Computed formation energies of selected crystals of space group P1 that contain tellurium

For 9 crystals of space group P1 that contain tellurium, the formation energies were calculated with VASP 6.6.1 at the PBEsol level and are given in the table. Values of the mean atomic mass follow from the composition and were not obtained from the calculations.

```
crystal        formation energy (eV/atom)  mean atomic mass (u)
Zn10Te3SeS6                         -0.64                 65.40
In2Cu2TeSeS2                        -0.37                 78.43
ZnCu2SnTeSe2S                       -0.34                 78.60
Ge5Te2Se2S                          -0.16                 80.84
Sn6Te3SeS4                          -0.33                 93.02
Ge2SnTe2Se                          -0.19                 99.69
Ge2SnTe3                            -0.15                107.80
Zn2HgTe3                            -0.20                119.02
ZnCdHgTe3                           -0.30                126.86
```

The formation energy is highest for Ge2SnTe3 (-0.15 eV/atom) and lowest for Zn10Te3SeS6 (-0.64 eV/atom). Crystals with a higher mean atomic mass mostly also have a higher formation energy. This does not hold for ZnCdHgTe3 and Ge5Te2Se2S: ZnCdHgTe3 has the higher mean atomic mass of the two, 126.86 u compared with 80.84 u, while its formation energy of -0.30 eV/atom is lower than the -0.16 eV/atom of Ge5Te2Se2S. Separating the 3 crystals that contain germanium from the others gives mean formation energies of -0.17 eV/atom and -0.36 eV/atom, respectively.